### Data for crystals of space group P4/mmm that contain nitrogen: densities of states near the Fermi level

This table holds calculated densities of states near the Fermi level for 8 crystals of space group P4/mmm that contain nitrogen. I ran the calculations in VASP 6.6.1 at the LAK level. The structures used here were relaxed beforehand with PBE. Unlike the other columns, the mean atomic mass comes from the formula, not from the calculations.

```
crystal    mean atomic mass (u)  DOS within 0.2 eV of the Fermi level (states/eV per atom)
ZrHfN2                       74                                                      0.310
HfCrN2                       65                                                      0.311
Cu2Hg2N                     108                                                      0.317
ZrVN2                        43                                                      0.348
Zr3TiN4                      47                                                      0.371
Cd2Cu2N                      73                                                      0.374
Fe2Co2N                      49                                                      0.493
Mn6PtIrN2                    74                                                      0.661
```

The mean atomic mass and the density of states near the Fermi level do not appear to be related in any clear way here. The crystals Cd2Cu2N and Mn6PtIrN2 have nearly the same mean atomic mass (73 u and 74 u), but their density of states near the Fermi level differs clearly: 0.374 states/eV per atom against 0.661 states/eV per atom.